Mean nearest-neighbour distance, shear modulus, maximum zone-centre phonon frequency without LO shift and elastic constant C44 for a set of crystals that contain oxygen

The table lists mean nearest-neighbour distance, shear modulus, maximum zone-centre phonon frequency without LO shift and elastic constant C44 for 14 crystals that contain oxygen, calculated with SevenNet-l3i5 in SevenNet.

\begin{tabular}{lrrrr}
\hline
crystal & mean nearest-neighbour distance (Å) & shear modulus (GPa) & max. phonon at Γ, no LO shift (cm⁻¹) & C44 (GPa) \\
\hline
In2CO (P3m1) & 2.1939 & 37.09 & 593.4 & 41.54 \\
CuBiO3 (R-3c) & 1.9444 & 34.90 & 496.9 & 43.84 \\
La3Al2RuO9 (P4/mmm) & 2.0730 & 66.33 & 725.9 & 49.89 \\
Mg2ZnCuO4 (P4mm) & 2.1175 & 64.39 & 519.3 & 84.69 \\
ScInO3 (R32) & 2.1190 & 64.44 & 587.9 & 65.44 \\
TiAl3O6 (R3) & 1.8955 & 107.36 & 670.9 & 101.48 \\
SiCO4 (F-43m) & 1.4071 & 71.83 & 1294.3 & 106.41 \\
GaCuSO (P3m1) & 2.1230 & 17.78 & 376.3 & 20.93 \\
Ba2ScSnO6 (Fm-3m) & 2.2693 & 66.58 & 681.3 & 62.44 \\
MgBe3O4 (P3m1) & 1.6586 & 71.07 & 1032.3 & 38.77 \\
CaLaRu2O6 (Fm-3m) & 2.1452 & 46.05 & 665.7 & 36.24 \\
Lu2CdSiO6 (R-3) & 1.9458 & 56.01 & 701.1 & 44.48 \\
Sr3HfSnO7 (I4mm) & 2.1914 & 74.33 & 690.9 & 63.75 \\
ZrHfCO (P3m1) & 2.3000 & 63.28 & 650.9 & 41.34 \\
\hline
\end{tabular}

The shear modulus ranges from 17.78 GPa for GaCuSO to 107.36 GPa for TiAl3O6. The data show a tendency for maximum zone-centre phonon frequency without LO shift to increase with shear modulus: entries with a higher shear modulus mostly have a higher maximum zone-centre phonon frequency without LO shift. TiAl3O6 and La3Al2RuO9 do not follow this tendency. TiAl3O6 has the higher shear modulus (107.36 GPa against 66.33 GPa), but its maximum zone-centre phonon frequency without LO shift is lower (670.9 cm⁻¹ against 725.9 cm⁻¹). Mg2ZnCuO4 and CaLaRu2O6 also depart from the tendency. Mg2ZnCuO4 has the higher shear modulus, 64.39 GPa compared with 46.05 GPa, but its maximum zone-centre phonon frequency without LO shift of 519.3 cm⁻¹ is lower than the 665.7 cm⁻¹ of CaLaRu2O6.